Computed maximum zone-centre phonon frequency without LO shift, minimum optical phonon frequency and mean nearest-neighbour distance of crystals that contain hafnium

The table below lists the maximum zone-centre phonon frequency without LO shift, minimum optical phonon frequency and mean nearest-neighbour distance of 19 crystals that contain hafnium, calculated with SevenNet-0+D3(BJ) in SevenNet.

```
crystal             max. phonon at Γ, no LO shift (cm⁻¹)  min. optical phonon at Γ (cm⁻¹)  mean nearest-neighbour distance (Å)
Zr2HfTiSe8 (I-42m)                                243.11                            54.74                                2.610
Hf2SnS6 (C2/m)                                    328.06                            50.85                                2.545
ZrHf2S6 (R-3)                                     337.57                            62.22                                2.539
Hf3SeS5 (Cm)                                      333.02                            51.00                                2.536
ZrHf2SnS8 (I-42m)                                 349.01                            34.50                                2.516
ZrHf2TiS8 (P2/m)                                  338.19                            30.53                                2.495
HfPtSe2S2 (Pm)                                    296.58                            39.67                                2.470
SrHf2PbO6 (P4/mmm)                                778.79                           -95.39                                2.228
CaHf2PbO6 (P4/mmm)                                842.90                          -194.63                                2.221
NaHf2BiO6 (P4/mmm)                                767.25                          -161.90                                2.198
SrHf2PbO6 (Imm2)                                  795.40                            41.10                                2.174
ZrHfO4 (I4_1/a)                                   683.13                            39.02                                2.061
Hf2GeSnO8 (Cmm2)                                  782.58                           100.05                                1.989
Mg2HfGeO6 (R3)                                    679.27                           143.36                                1.969
ZrHfGeSnO8 (I-4)                                  713.18                            40.20                                1.940
Zr2HfSiO8 (C2/m)                                  784.56                            66.83                                1.924
ZrHfTiGeO8 (I-4)                                  739.09                           122.59                                1.876
HfSiO4 (I4_1/a)                                   850.93                           137.22                                1.739
HfSi2GeO8 (I-4m2)                                1049.34                          -111.36                                1.699
```

The mean nearest-neighbour distance ranges from 1.699 Å for HfSi2GeO8 to 2.610 Å for Zr2HfTiSe8. Crystals with a larger mean nearest-neighbour distance tend to have a lower maximum zone-centre phonon frequency without LO shift, though the trend is not strict. Not every pair follows it, however. For CaHf2PbO6 the mean nearest-neighbour distance is 2.221 Å and for ZrHfGeSnO8 it is 1.940 Å, so CaHf2PbO6 has the larger mean nearest-neighbour distance, but its maximum zone-centre phonon frequency without LO shift of 842.90 cm⁻¹ is higher than the 713.18 cm⁻¹ found for ZrHfGeSnO8. Imaginary phonon frequencies are written as negative numbers in this table, and any such entry means that the structure is not stable in this form.